Table of static permittivity and volume per atom for crystals that contain selenium

Values of static permittivity and volume per atom are given for 6 crystals that contain selenium. All were calculated with PBEsol in the unnamed code.

```
crystal          static relative permittivity  volume per atom (Å³)
Zn6SeS5 (P31m)                           9.06                 19.72
Zn2SeS (Cm)                              9.47                 20.73
Zn6Se5S (P31m)                           9.82                 21.81
ZnBeTeSe (Pmm2)                          9.87                 22.13
SiSe2 (P3_221)                          11.40                 24.70
La2Se3 (P-3m1)                          20.32                 28.82
```

Ordered by volume per atom, the crystals fall in exactly the same sequence as ordered by static permittivity, with no exception. For the 3 entries that contain sulfur, the mean static permittivity is 9.45, compared with 13.86 for all other entries.